This entry collects calculated values of the lattice parameter a, entropy at 298 K and elastic constant C44 for 10 crystals with the Heusler structure. All calculations were carried out in VASP at the LDA level.

```
crystal	a (Å)	entropy at 298 K (J/(K·mol of atoms))	C44 (GPa)
Li2MgPb	6.6731	32.22	42.8
Li2MgTl	6.5605	32.04	43.4
Li2MgIn	6.5306	29.09	47.5
LiPd2Sn	6.1994	34.67	64.7
LiAlAg2	6.1677	32.49	67.4
LiAlAu2	6.1563	35.88	69.0
TiNbRu2	6.1498	32.22	85.3
LiGa2Ir	5.9688	32.65	90.9
LiGa2Rh	5.9341	31.41	90.0
LiAlCu2	5.7546	27.46	90.6
```

At the upper end of the elastic constant C44 values stands LiGa2Ir, with 90.9 GPa. At the lower end stands Li2MgPb, with 42.8 GPa. In general, a higher elastic constant C44 goes together with a smaller lattice parameter a in this set, although the relation is not strict. An exception is LiGa2Ir compared with LiGa2Rh: its elastic constant C44 is higher, 90.9 GPa against 90.0 GPa, yet its lattice parameter a, 5.9688 Å, is larger than the 5.9341 Å of LiGa2Rh.